# Maximum gap near the Fermi level and maximum atomic spin moment across hafnium vacancies in crystals that contain oxygen

Below are 12 hafnium vacancies in crystals that contain oxygen. For each one, the table shows the maximum gap near the Fermi level and maximum atomic spin moment that come out of our PBE calculations in the unnamed code.

| crystal | crystal structure | defect | max. gap near the Fermi level (eV) | max. spin moment of an atom (μB) |
|---|---|---|---|---|
| HfO2 | Pca2_1 | Hf vacancy, cell of 23 atoms | 3.9 | 0.7 |
| ZrHf3O8 | I-42m | Hf vacancy (site 2 of 2), cell of 47 atoms | 3.8 | 0.6 |
| BaSrHf2O6 | Cmmm | Hf vacancy, cell of 29 atoms | 3.6 | 0.5 |
| HfGeO4 | I4_1/a | Hf vacancy, cell of 23 atoms | 3.1 | 0.7 |
| Hf3TiO8 | I-42m | Hf vacancy (8-fold site), cell of 23 atoms | 3.0 | 0.4 |
| Hf2SiSnO8 | I-4m2 | Hf vacancy (4-fold site), cell of 47 atoms | 2.8 | 0.3 |
| Hf3GeO8 | C2 | Hf vacancy (site 1 of 2), cell of 23 atoms | 2.6 | 0.4 |
| HfSnO4 | Cmmm | Hf vacancy, cell of 23 atoms | 2.3 | 0.6 |
| Zr2HfSiO8 | Cmmm | Hf vacancy, cell of 47 atoms | 2.3 | 0.4 |
| HfZn2SnO6 | R3 | Hf vacancy, cell of 39 atoms | 2.2 | 0.4 |
| HfTiO4 | Cm | Hf vacancy (site 2 of 2), cell of 35 atoms | 2.1 | 0.6 |
| HfNiO3 | R-3 | Hf vacancy, cell of 39 atoms | 0.3 | 1.6 |

The maximum gap near the Fermi level runs from 0.3 eV for the Hf vacancy in HfNiO3 up to 3.9 eV for the Hf vacancy in HfO2. Knowing the maximum gap near the Fermi level of a crystal here tells us little about its maximum atomic spin moment.